Crystals of two elements: refractive index, formation energy and static permittivity

This memo covers 16 crystals of two elements. Their refractive index, formation energy and static permittivity were calculated with the unnamed code using PBE, and the results are tabulated below. The mean atomic mass column comes from the formula alone and involves no calculation.

```
crystal              long-wavelength refractive index  mean atomic mass (u)  formation energy (eV/atom)  static relative permittivity
B6P (R-3m)                                       2.74                    14                      −0.297                             8
Li2S (antifluorite)                              1.97                    15                      −1.361                             8
B6As (R-3m)                                      2.77                    20                      −0.173                             8
SiO2 (C222_1)                                    1.48                    20                      −2.782                             4
Si3N4 (P6_3/m)                                   2.07                    20                      −1.060                             8
AlN (wurtzite)                                   2.13                    20                      −1.373                             9
AlN (zinc blende)                                2.15                    20                      −1.352                             9
ZrO2 (Pca2_1)                                    2.34                    41                      −3.397                            29
GaN (wurtzite)                                   2.45                    42                      −0.444                            11
SrF2 (fluorite)                                  1.49                    42                      −3.932                             8
CdF2 (fluorite)                                  1.69                    50                      −2.175                            10
MgSe (R3m)                                       2.16                    52                      −1.257                             7
MgSe (zinc blende)                               2.16                    52                      −1.255                             7
MgSe (wurtzite)                                  2.16                    52                      −1.260                             7
MgSe (P6_3mc)                                    2.16                    52                      −1.255                             7
MgSe (rock salt)                                 2.57                    52                      −1.241                            20
```

The data suggest that the refractive index is generally higher for crystals with a higher formation energy. This does not hold for every pair. Si3N4 has the higher formation energy (−1.060 eV/atom against −3.397 eV/atom for ZrO2), yet its refractive index is lower: 2.07 against 2.34. Of the crystals listed, B6As has the highest refractive index (2.77) and SiO2 the lowest (1.48).